**Calculated mean nearest-neighbour distance, work function and surface energy of films that contain zirconium**

For 9 films that contain zirconium, the table gives the mean nearest-neighbour distance, work function and surface energy. These are calculated values, obtained with LDA in Quantum ESPRESSO 7.5.

```
crystal          crystal structure    film  mean nearest-neighbour distance (Å)  work function (eV)  surface energy (J/m²)
ZrHf2C3(001)                  Immm  19.5 Å                                 2.25               3.883                    4.1
ZrTiN2(10-10)                 R-3m   5.3 Å                                 1.97               4.037                    3.2
ZrHfN2(11-20)                P-6m2   6.2 Å                                 2.11               4.020                    3.0
Zr2AlC(11-20)             P6_3/mmc   4.9 Å                                 2.30               3.746                    2.3
ZrHfC2(110)                 P4/mmm   9.2 Å                                 2.26               4.290                    2.1
ZrTiSi4(010)                  Pmmn   3.6 Å                                 2.45               4.397                    1.9
CaZrAl2Pb2(100)               I4mm   4.3 Å                                 2.88               3.991                    1.0
BaZrGe2(100)                Pmn2_1   7.8 Å                                 2.74               3.042                    0.8
ZrS(001)                    P4/nmm  10.7 Å                                 2.54               3.550                    0.5
```

In general, crystals with a higher surface energy have a smaller mean nearest-neighbour distance, although the relation is only approximate. One exception is CaZrAl2Pb2(100), with a surface energy of 1.0 J/m² and a mean nearest-neighbour distance of 2.88 Å, compared with ZrS(001), with a surface energy of 0.5 J/m² and a mean nearest-neighbour distance of 2.54 Å. Its surface energy is higher, but its mean nearest-neighbour distance is larger. Taking only the 3 crystals that contain hafnium, the mean surface energy is 3.1 J/m². The remaining crystals average 1.6 J/m².